The table below lists the effective electron mass, energy above the bulk and band gap of 8 sheets that contain titanium. All values were calculated with PBE+D3(BJ) in VASP.

```
crystal,form,electron mass (mₑ),energy above the bulk (J/m²),band gap (eV)
TiPt2Se4S2,single layer,0.864,0.53,0.546
ZrHf2TiS8,2 layers,0.524,0.45,0.566
Hf2TiS6,single layer,0.528,0.42,0.570
TiSn2S6,single layer,0.771,0.35,0.584
Hf4TiS10,2 layers,0.589,0.44,0.602
Ti2CO2,2 layers,0.481,0.57,1.026
ZrHf2TiBr4N4,single layer,0.338,0.26,1.415
TiPbCl6,2 layers,4.913,0.19,1.966
```

For these crystals, the energy above the bulk does not follow the effective electron mass in any clear way. Looking at the effective electron mass column, TiPbCl6 comes out on top with 4.913 mₑ and ZrHf2TiBr4N4 at the bottom with 0.338 mₑ.